## A table of surface energy, work function and density of states near the Fermi level for films with (010) faces

This table covers 14 films with (010) faces. For each, it gives the surface energy, work function and density of states near the Fermi level, calculated with PBEsol in VASP.

| crystal | crystal structure | film | surface energy (J/m²) | work function (eV) | DOS within 0.2 eV of the Fermi level (states/eV per atom) |
|---|---|---|---|---|---|
| CrFeB2(010) | Pmc2_1 | 8.1 Å | 3.701 | 4.6 | 0.69 |
| W2Mo3(010) | Fmmm | 6.7 Å | 3.392 | 4.9 | 0.99 |
| TiW3(010) | Cmmm | 4.5 Å | 3.193 | 4.7 | 1.44 |
| ZrHfMo2C4(010) | C2/m | 4.7 Å | 3.122 | 3.9 | 0.39 |
| HfTiN(010) | Cmmm | 11.2 Å | 2.848 | 3.6 | 0.82 |
| TaAgW3(010) | Cm | 9.1 Å | 2.699 | 4.8 | 0.81 |
| TiW(010) | Cmmm | 9.0 Å | 2.680 | 4.8 | 1.42 |
| Hf4CN(010) | Cmmm | 7.5 Å | 2.365 | 3.5 | 0.81 |
| Zr3Hf2C2N3(010) | Immm | 4.6 Å | 1.854 | 2.5 | 0.33 |
| ScTi2N3(010) | Immm | 6.4 Å | 1.421 | 2.8 | 0.37 |
| Ga(010) | Cmce | 19.1 Å | 1.070 | 4.7 | 0.44 |
| RuWO5(010) | Amm2 | 9.8 Å | 0.967 | 5.2 | 0.30 |
| CuAuSb(010) | Pmm2 | 10.5 Å | 0.770 | 4.6 | 0.38 |
| AuSn2Sb2(010) | Aea2 | 19.7 Å | 0.260 | 4.2 | 0.38 |

The density of states near the Fermi level is highest for TiW3(010), at 1.44 states/eV per atom, and lowest for RuWO5(010), at 0.30 states/eV per atom. In most cases, a higher surface energy goes with a higher density of states near the Fermi level.

An exception is CrFeB2(010). Its surface energy of 3.701 J/m² is higher than the 2.680 J/m² of TiW(010). Its density of states near the Fermi level of 0.69 states/eV per atom is lower than the 1.42 states/eV per atom of TiW(010). The mean density of states near the Fermi level is 0.99 states/eV per atom among the 5 crystals that contain tungsten and 0.51 states/eV per atom among the remaining ones. TaAgW3(010) and TiW(010) nearly match in surface energy: 2.699 J/m² against 2.680 J/m². In density of states near the Fermi level they do not: 0.81 states/eV per atom against 1.42 states/eV per atom.